### Density and mean nearest-neighbour distance for a set of crystals that contain antimony

I run MACE-MPA-0 calculations in MACE 0.3.16 for 15 crystals that contain antimony, and the table shows the resulting density and mean nearest-neighbour distance. The column with the mean atomic mass needs no calculation beyond the formula.

| crystal | density (g/cm³) | mean nearest-neighbour distance (Å) | mean atomic mass (u) |
|---|---|---|---|
| CdSb (P4/mmm) | 6.662 | 3.0455 | 117.1 |
| Al2GaIn3Sb6 (P-4m2) | 5.053 | 2.7389 | 99.9 |
| GeSb (NiAs type) | 6.396 | 2.9351 | 97.2 |
| Ga3In2Sb2As3 (Cm) | 5.280 | 2.5787 | 90.7 |
| Fe2SbTe (P-6m2) | 8.484 | 2.5636 | 90.3 |
| Be2GeSnSb4 (I-4) | 5.306 | 2.5381 | 87.1 |
| MgCoAgSb (Pmn2_1) | 7.409 | 2.7096 | 78.2 |
| MnNi2Sb (Pm-3m) | 8.382 | 2.5584 | 73.5 |
| AlGa5Sb3P3 (P3m1) | 4.580 | 2.4728 | 69.5 |
| Ga4SbAsP2 (R3m) | 4.729 | 2.4352 | 67.2 |
| Al2Ga3InSb3N3 (P31m) | 5.394 | 2.1896 | 65.4 |
| AlNi6Sb (Pmm2) | 8.599 | 2.5247 | 62.6 |
| K4NbSbO6 (P3) | 3.586 | 2.2064 | 38.9 |
| Mg2Sb3AsO12 (Cmm2) | 5.640 | 1.9597 | 37.8 |
| Li3SbS3 (R-3) | 2.733 | 2.5037 | 34.1 |

Mg2Sb3AsO12 has the smallest mean nearest-neighbour distance, 1.9597 Å, and CdSb the largest, 3.0455 Å. The mean atomic mass and the mean nearest-neighbour distance mostly go together. A higher mean atomic mass usually comes with a larger mean nearest-neighbour distance. Against this tendency, Al2Ga3InSb3N3 has a higher mean atomic mass than Li3SbS3 (65.4 u against 34.1 u) and yet a smaller mean nearest-neighbour distance (2.1896 Å against 2.5037 Å).